For 9 crystals of three elements, the transverse speed of sound, minimum optical phonon frequency, shear modulus and formation energy were calculated with SevenNet-0 using SevenNet. The results are given below.

| crystal | transverse speed of sound (km/s) | min. optical phonon at Γ (cm⁻¹) | shear modulus (GPa) | formation energy (eV/atom) |
|---|---|---|---|---|
| Ni3PdSi8 (Cmmm) | 1.62 | -29 | 13.0 | -0.34 |
| Cd2SbBr (P3m1) | 1.11 | 31 | 6.0 | -0.38 |
| CoWGe (P-62m) | 1.89 | 40 | 46.2 | -0.09 |
| Zr3Ge3N8 (R3) | 2.54 | 85 | 32.8 | -0.62 |
| Si2PbN4 (I-42d) | 3.02 | 94 | 56.5 | -0.29 |
| AlInO3 (R3) | 3.64 | 104 | 74.6 | -2.19 |
| Hf2SiC (Imm2) | 2.34 | 106 | 61.8 | -0.43 |
| HfGeO4 (Cmmm) | 3.69 | 133 | 106.2 | -2.56 |
| Ti3VC4 (Pm-3m) | 5.43 | 174 | 150.1 | -0.79 |

Of the crystals listed, CoWGe has the highest formation energy (-0.09 eV/atom) and HfGeO4 the lowest formation energy (-2.56 eV/atom). Across the table, the transverse speed of sound generally falls as the formation energy rises. The tendency does not hold for CoWGe and Cd2SbBr. The formation energy of CoWGe is higher, -0.09 eV/atom against -0.38 eV/atom, but its transverse speed of sound, 1.89 km/s, is higher than that of Cd2SbBr, 1.11 km/s. The phonon frequencies are tabulated with imaginary values given as negative numbers. Any negative entry therefore marks the structure as not stable in this form.